For each of 7 crystals of space group P3m1, the file records the formation energy and maximum atomic spin moment as calculated with PBEsol using VASP.

| crystal | formation energy (eV/atom) | max. spin moment of an atom (μB) |
|---|---|---|
| ZrHfVS6 | -1.07 | 1.55 |
| ZrHfVO6 | -3.06 | 1.06 |
| FeGe2Te2Se | 0.03 | 2.85 |
| Zr2TiMoN4 | -1.27 | 0.17 |
| FeNiMo | 0.22 | 2.27 |
| CaZn5CdFe5 | 0.10 | 2.27 |
| ZnCoSeO | -0.40 | 2.34 |

As a rule, though not without exception, a larger maximum atomic spin moment is accompanied by a higher formation energy in this set. One counter-example is FeGe2Te2Se, whose maximum atomic spin moment of 2.85 μB is larger than the 2.27 μB of FeNiMo. Even so, its formation energy is lower, at 0.03 eV/atom compared with 0.22 eV/atom. Splitting the table, the 3 crystals that contain zirconium average -1.80 eV/atom in formation energy, and the remainder -0.01 eV/atom. At 0.22 eV/atom, the formation energy of FeNiMo is the highest in the table, whereas that of ZrHfVO6, at -3.06 eV/atom, is the lowest.